Table of density and lattice parameter a for crystals of space group Pm-3m

I calculated the density and lattice parameter a of 11 crystals of space group Pm-3m with HSE06, using the unnamed plane-wave code, and put the results in the table below. The average atomic mass is fixed by the formula, so it doesn't depend on the calculations.

| crystal | density (g/cm³) | a (Å) | mean atomic mass (u) |
|---|---|---|---|
| Ba3GaO | 5.1 | 5.440 | 99.54 |
| Sr3GaO | 4.3 | 5.139 | 69.72 |
| La3ScO | 5.9 | 5.129 | 95.54 |
| Sr3MgO4 | 4.7 | 4.996 | 43.90 |
| Ca3GaO | 3.1 | 4.797 | 41.19 |
| Hf3InN4 | 12.3 | 4.569 | 88.29 |
| Zr3NbN4 | 7.6 | 4.517 | 52.83 |
| HfTa3CN3 | 14.8 | 4.431 | 96.92 |
| ZrNb3N4 | 8.2 | 4.424 | 53.25 |
| Ta3VC4 | 12.6 | 4.386 | 80.23 |
| NbV3C4 | 6.5 | 4.216 | 36.72 |

I see a tendency for a higher density to come with a smaller lattice parameter a, with a few entries that don't follow it. It doesn't hold for every pair. For Ba3GaO I get a density of 5.1 g/cm³ and a lattice parameter a of 5.440 Å, for Ca3GaO a density of 3.1 g/cm³ and a lattice parameter a of 4.797 Å, so Ba3GaO has the higher density but its lattice parameter a is larger. Likewise, Hf3InN4 has a higher density than NbV3C4 (12.3 g/cm³ compared with 6.5 g/cm³), and still its lattice parameter a is larger, at 4.569 Å compared with 4.216 Å. The 5 crystals that contain oxygen have a mean lattice parameter a of 5.100 Å, the others one of 4.424 Å. Going down the group (Ca3GaO 4.797 Å, Sr3GaO 5.139 Å, Ba3GaO 5.440 Å), the lattice parameter a rises at every step. Ba3GaO has the largest lattice parameter a in the table at 5.440 Å, and NbV3C4 has the smallest lattice parameter a at 4.216 Å.